Calculations with PBE, carried out in CP2K 2026.2, provide the maximum gap near the Fermi level and defect formation energy of the 9 oxygen vacancies listed in the table below.

| crystal | crystal structure | defect | max. gap near the Fermi level (eV) | defect formation energy (eV) |
|---|---|---|---|---|
| LaScNb2O8 | I-4 | O vacancy (site 2 of 2), cell of 23 atoms | 2.2 | 5.334 |
| SnSiO4 | Cmmm | O vacancy (4-fold site), cell of 23 atoms | 2.1 | 2.943 |
| TaNb2BiO10 | Amm2 | O vacancy (site 3 of 6), cell of 27 atoms | 1.7 | -1.088 |
| WMoO6 | P4mm | O vacancy (next to 1 W), −1.5% biaxial strain in the (001) plane, cell of 31 atoms | 0.3 | 2.931 |
| NbSbO5 | Cc | O vacancy (next to 1 Nb and 2 Sb), cell of 27 atoms | 1.4 | 2.240 |
| Al2O3 | Pbcn | O vacancy (site 2 of 2), cell of 39 atoms | 3.4 | 6.488 |
| Y2TaNbO8 | C2 | O vacancy (site 4 of 4), cell of 23 atoms | 2.7 | 6.078 |
| LaScTa2O8 | Cm | O vacancy (site 1 of 8), cell of 23 atoms | 2.6 | 5.994 |
| MgZn4O5 | Cm | O vacancy (site 2 of 5), cell of 29 atoms | 1.7 | 4.476 |

The maximum gap near the Fermi level ranges from 0.3 eV for the O vacancy in WMoO6 to 3.4 eV for the O vacancy in Al2O3. On the whole, the defect formation energy is higher where the maximum gap near the Fermi level is larger. The tendency does not hold for the O vacancy in TaNb2BiO10 and the O vacancy in WMoO6. The maximum gap near the Fermi level is 1.7 eV for the O vacancy in TaNb2BiO10 and 0.3 eV for the O vacancy in WMoO6, but the defect formation energy of the O vacancy in TaNb2BiO10, -1.088 eV, is lower than the 2.931 eV of the O vacancy in WMoO6. The defects considered are neutral. Their energies are given for atoms exchanged with the pure elements.